Calculated density and mean nearest-neighbour distance of crystals of three elements

The density and mean nearest-neighbour distance in this table belong to 16 crystals of three elements and result from calculations with PBEsol in GPAW 26.7.0. The mean atomic mass is not a result of the calculations. It follows directly from the formula.

```
crystal,density (g/cm³),mean atomic mass (u),mean nearest-neighbour distance (Å)
CsLuSe2 (R-3m),6.4,116.46,2.9919
BaPI (Cc),4.7,98.40,2.8626
TaAl6W (P4/mmm),7.2,65.84,2.7040
TaW3Si8 (P2/m),9.7,79.76,2.6193
Co4Ag5Sn3 (P3m1),10.0,94.27,2.5966
SiGe4Sn3 (Cm),5.2,84.34,2.5265
Al2CoCu (P4/mmm),6.0,44.11,2.4817
Si3Ge3Pb2 (Cm),5.9,89.57,2.4637
TiCo6Ge6 (P6/mmm),8.5,64.40,2.4205
Cu2AsCl (P3m1),6.0,59.37,2.3507
NaCuO (half-Heusler),4.7,34.18,2.2761
TaNbN2 (P-6m2),11.8,75.47,2.2143
NbCrC (P3m1),7.4,52.30,2.0327
LuAlO3 (P6_3/mmc),7.3,49.99,1.9328
LiGaO2 (P3m1),4.0,27.17,1.8715
ScNO4 (I-4),3.4,20.49,1.4918
```

In general, a larger mean nearest-neighbour distance goes with a higher mean atomic mass in this table. Compare Al2CoCu and TaNbN2: the mean nearest-neighbour distance is 2.4817 Å for Al2CoCu and 2.2143 Å for TaNbN2, while the mean atomic mass is 44.11 u and 75.47 u. So Al2CoCu has the larger mean nearest-neighbour distance but a lower mean atomic mass.